Calculated density of states near the Fermi level and surface energy for films with (10-10) faces

This page collects calculated values of density of states near the Fermi level and surface energy for 12 films with (10-10) faces. All calculations were carried out in GPAW with r2SCAN.

| crystal | crystal structure | film | DOS within 0.2 eV of the Fermi level (states/eV per atom) | surface energy (J/m²) |
|---|---|---|---|---|
| WB2(10-10) | P6_3/mmc | 7.6 Å | 0.3 | 3.346 |
| PtSn(10-10) | NiAs type | 10.7 Å | 0.4 | 0.993 |
| NiAs(10-10) | NiAs type | 12.5 Å | 0.5 | 0.908 |
| NbS(10-10) | NiAs type | 16.9 Å | 0.6 | 0.834 |
| RhPb(10-10) | P6/mmm | 8.2 Å | 0.8 | 0.969 |
| BaMg2(10-10) | P6_3/mmc | 17.0 Å | 0.9 | 0.478 |
| NbMo2(10-10) | P-3m1 | 3.9 Å | 1.1 | 2.981 |
| Ir(10-10) | hcp | 14.1 Å | 1.3 | 2.446 |
| Mg2Sc(10-10) | P6_3/mmc | 5.5 Å | 1.3 | 0.911 |
| IrRu(10-10) | P-3m1 | 9.4 Å | 1.3 | 2.969 |
| Hf(10-10) | hcp | 5.5 Å | 1.5 | 2.084 |
| Y(10-10) | hcp | 9.3 Å | 1.8 | 1.042 |

The density of states near the Fermi level and the surface energy appear to be unrelated for the crystals considered here. Among the crystals listed, WB2(10-10) has the highest surface energy, at 3.346 J/m², while BaMg2(10-10) has the lowest, at 0.478 J/m².